**Crystals that contain strontium: formation energy, effective hole mass, minimum direct gap and mean nearest-neighbour distance**

The table holds calculated formation energy, effective hole mass, minimum direct gap and mean nearest-neighbour distance. It covers 10 crystals that contain strontium. The method is r2SCAN, and the program is VASP.

```
crystal	structure	formation energy (eV/atom)	hole mass (mₑ)	minimum direct gap (eV)	mean nearest-neighbour distance (Å)
Sr6BiAsN2	Fm-3m	-1.079	0.25	0.678	2.80
SrSe2	I4/mmm	-1.456	0.72	1.169	2.69
Na2SrSnS4	I-42m	-1.353	1.30	3.157	2.57
SrCaZn4P4	C2/m	-0.828	0.24	1.352	2.54
SrLi4CS	P-6m2	-0.257	0.73	1.343	2.26
Sr4MgZnN4	Cmmm	-0.706	0.77	0.495	2.17
BaSrZrTiO6	F-43m	-3.546	1.24	2.858	2.17
SrHfAl2O6	I-42m	-3.356	1.01	3.714	1.98
SrHfAl2O6	P4/mmm	-3.263	0.85	3.213	1.97
BaSrAs2O6	Cm	-2.163	0.93	2.206	1.93
```

The formation energy ranges from -3.546 eV/atom for BaSrZrTiO6 to -0.257 eV/atom for SrLi4CS. A higher formation energy tends to go with a smaller minimum direct gap. Na2SrSnS4 and BaSrAs2O6 are one exception to this. The formation energy of Na2SrSnS4 is higher (-1.353 eV/atom against -2.163 eV/atom). Its minimum direct gap is larger (3.157 eV against 2.206 eV). A further case runs against the tendency. For SrCaZn4P4, the formation energy is -0.828 eV/atom, and for SrSe2 it is -1.456 eV/atom. The minimum direct gap of SrCaZn4P4 is larger, at 1.352 eV compared to 1.169 eV for SrSe2. The 4 crystals that contain oxygen have a mean formation energy of -3.082 eV/atom. The others have a mean of -0.947 eV/atom.